Point defects in crystals that contain silicon: maximum shift of a host atom and defect formation energy

SevenNet calculations with SevenNet-l3i5+D3(BJ) give the maximum shift of a host atom and defect formation energy of the 12 point defects in crystals that contain silicon listed here.

```json
[
  {"crystal": "SiGe4SnN8", "crystal structure": "P1", "defect": "Si-on-Ge antisite (site 3 of 4), cell of 28 atoms", "max. shift of a host atom (Å)": 0.1, "defect formation energy (eV)": -2.2},
  {"crystal": "SiGeN2O", "crystal structure": "Cm", "defect": "Cu interstitial, cell of 31 atoms", "max. shift of a host atom (Å)": 0.2, "defect formation energy (eV)": 1.8},
  {"crystal": "Si2GeO6", "crystal structure": "C2", "defect": "Ge vacancy, cell of 35 atoms", "max. shift of a host atom (Å)": 0.2, "defect formation energy (eV)": 12.3},
  {"crystal": "HfSi2SnO8", "crystal structure": "I-4m2", "defect": "Sn vacancy, cell of 47 atoms", "max. shift of a host atom (Å)": 0.2, "defect formation energy (eV)": 11.7},
  {"crystal": "Si4SnC5", "crystal structure": "I-4", "defect": "Sn-on-Si antisite, cell of 30 atoms", "max. shift of a host atom (Å)": 0.2, "defect formation energy (eV)": 2.8},
  {"crystal": "CaLi2SiO4", "crystal structure": "I-42m", "defect": "Ca-on-Li antisite, cell of 32 atoms", "max. shift of a host atom (Å)": 0.3, "defect formation energy (eV)": 2.2},
  {"crystal": "ZnSiN2", "crystal structure": "P3m1", "defect": "N vacancy (next to 3 Si and 1 Zn), cell of 35 atoms", "max. shift of a host atom (Å)": 0.4, "defect formation energy (eV)": 4.6},
  {"crystal": "Si5SnC6", "crystal structure": "P31m", "defect": "C vacancy (site 3 of 3), cell of 35 atoms", "max. shift of a host atom (Å)": 0.5, "defect formation energy (eV)": 1.6},
  {"crystal": "TiSi2O6", "crystal structure": "C222", "defect": "F interstitial, cell of 37 atoms", "max. shift of a host atom (Å)": 0.6, "defect formation energy (eV)": -0.7},
  {"crystal": "SiO2", "crystal structure": "I-42d", "defect": "O vacancy, cell of 23 atoms", "max. shift of a host atom (Å)": 0.7, "defect formation energy (eV)": 5.2},
  {"crystal": "SiSe2", "crystal structure": "Ibam", "defect": "Se interstitial, cell of 49 atoms", "max. shift of a host atom (Å)": 1.0, "defect formation energy (eV)": 1.3},
  {"crystal": "SiSnSe2S2", "crystal structure": "Pm", "defect": "S vacancy (next to 2 Si and 1 Sn), cell of 23 atoms", "max. shift of a host atom (Å)": 1.7, "defect formation energy (eV)": 1.0}
]
```

The maximum shift of a host atom is largest for the S vacancy in SiSnSe2S2, at 1.7 Å, and smallest for the Si-on-Ge antisite in SiGe4SnN8, at 0.1 Å. Defect formation energy and maximum shift of a host atom show no clear relation in this table. Averaged over the 3 crystals that contain germanium, the maximum shift of a host atom is 0.2 Å. The remaining crystals average 0.6 Å. All defects are neutral. Their energies are for atom exchange with the pure elements.